# Crystals that contain strontium and their calculated volume per atom and band gap

Calculations with PBE in VASP give the volume per atom and band gap for the 17 crystals that contain strontium in the table below. With PBE, calculated volumes tend to be a little larger than measured ones, which makes the densities a little too low.

| crystal | structure | volume per atom (Å³) | band gap (eV) |
|---|---|---|---|
| SrCdP | P-6m2 | 26.06 | 0.0 |
| SrZnPdSn2 | I-4m2 | 24.61 | 0.0 |
| BaSr2Pb3O9 | P-3m1 | 16.08 | 0.0 |
| Sr2HfTaO6 | P4/mmm | 13.80 | 0.0 |
| Sr2MnHgO4 | P4/mmm | 17.67 | 0.6 |
| Sr4Hf4Pb4BiAs | P1 | 29.64 | 0.0 |
| BaSrMgTeO6 | F-43m | 13.44 | 2.0 |
| SrNiCuAs2 | I-4m2 | 18.70 | 0.0 |
| SrMg2 | Cmcm | 32.16 | 0.0 |
| BaSrAs | Imm2 | 36.49 | 0.0 |
| Ba3SrI4O2 | Cm | 36.63 | 3.2 |
| Sr3GaPO7 | P6_3mc | 16.63 | 3.0 |
| Sr2Cd5Co5 | P-6m2 | 20.48 | 0.0 |
| BaSr3In4O10 | P1 | 16.55 | 1.0 |
| Sr2NbAlO6 | P4/mmm | 12.34 | 0.5 |
| SrPt5 | P6/mmm | 19.10 | 0.0 |
| Sr2ScVO6 | P4/mmm | 12.75 | 0.0 |

We find no clear connection between the volume per atom and the band gap of these crystals.